Here are the defect formation energy and outward shift of the neighbours for 10 point defects in crystals that contain thorium. All values were calculated with PET-OMat-S, using UPET 0.3.1.

| crystal | crystal structure | defect | defect formation energy (eV) | mean outward shift of neighbours (Å) |
|---|---|---|---|---|
| ThAl2Au2 | P4/nmm | Au-on-Th antisite, cell of 30 atoms | 3.4 | 0.019 |
| Th3LaZn2 | Fmm2 | Zn vacancy, cell of 23 atoms | 1.3 | 0.034 |
| ThGeSe | I4/mmm | Se vacancy, cell of 29 atoms | 4.1 | 0.069 |
| Th2Ni17 | P6_3/mmc | Ni-on-Th antisite (18-fold site), cell of 38 atoms | 5.3 | -0.033 |
| ThAl3 | P6_3/mmc | Al vacancy, cell of 23 atoms | 0.9 | -0.007 |
| ThRh3 | Cu3Au type | Th-on-Rh antisite, cell of 32 atoms | -0.2 | 0.066 |
| Th2CeO6 | Immm | Ce vacancy, cell of 35 atoms | 16.4 | 0.180 |
| ThCr4Al8 | I4/mmm | Th-on-Al antisite (12-fold site), cell of 26 atoms | 2.4 | 0.092 |
| Th2Cu | I4/mcm | Cu-on-Th antisite, cell of 24 atoms | 1.3 | -0.064 |
| ThIr2Si2 | P4/nmm | Ir vacancy (4-fold site), cell of 29 atoms | 2.6 | -0.033 |

The defect formation energy does not follow the outward shift of the neighbours in any obvious pattern here. Of all the crystals here, the Ce vacancy in Th2CeO6 has the highest defect formation energy (16.4 eV), while the Th-on-Rh antisite in ThRh3 has the lowest (-0.2 eV). The energies refer to neutral defects, with the pure elements as the source and sink for atoms.